# Computed band gap and lattice parameter a of crystals of space group P-3m1 that contain nitrogen

For 11 crystals of space group P-3m1 that contain nitrogen, the table gives the band gap and lattice parameter a as calculated with revTPSS. The calculations were run in VASP. The mean atomic mass is given by the formula alone, so it is not a calculated result.

| crystal | band gap (eV) | mean atomic mass (u) | a (Å) |
|---|---|---|---|
| Sc2AlN3 | 0.4 | 26 | 3.10 |
| Sc2GaN3 | 0.8 | 34 | 3.15 |
| AlMoN2 | 0.0 | 38 | 2.84 |
| CaZn2N2 | 0.6 | 40 | 3.45 |
| Sc2InN3 | 1.0 | 41 | 3.25 |
| VMoN2 | 0.0 | 44 | 2.80 |
| SrZn2N2 | 0.4 | 49 | 3.54 |
| Zr2NbCN2 | 0.0 | 53 | 3.23 |
| NbMoN2 | 0.0 | 54 | 2.89 |
| TaNbN2 | 0.0 | 75 | 2.91 |
| TaWN2 | 0.0 | 98 | 2.87 |

The lattice parameter a ranges from 2.80 Å for VMoN2 to 3.54 Å for SrZn2N2. On the whole, the lattice parameter a tends to be larger where the band gap is larger.

This does not hold for Sc2GaN3 and SrZn2N2. Although Sc2GaN3 has a larger band gap, 0.8 eV against 0.4 eV, its lattice parameter a of 3.15 Å is smaller than the 3.54 Å of SrZn2N2. On average, the lattice parameter a is 2.84 Å for the 3 crystals that contain molybdenum and 3.19 Å for the remaining ones. The lattice parameter a rises steadily along the series Sc2AlN3 3.10 Å, Sc2GaN3 3.15 Å, Sc2InN3 3.25 Å, in which one element descends its group of the periodic table.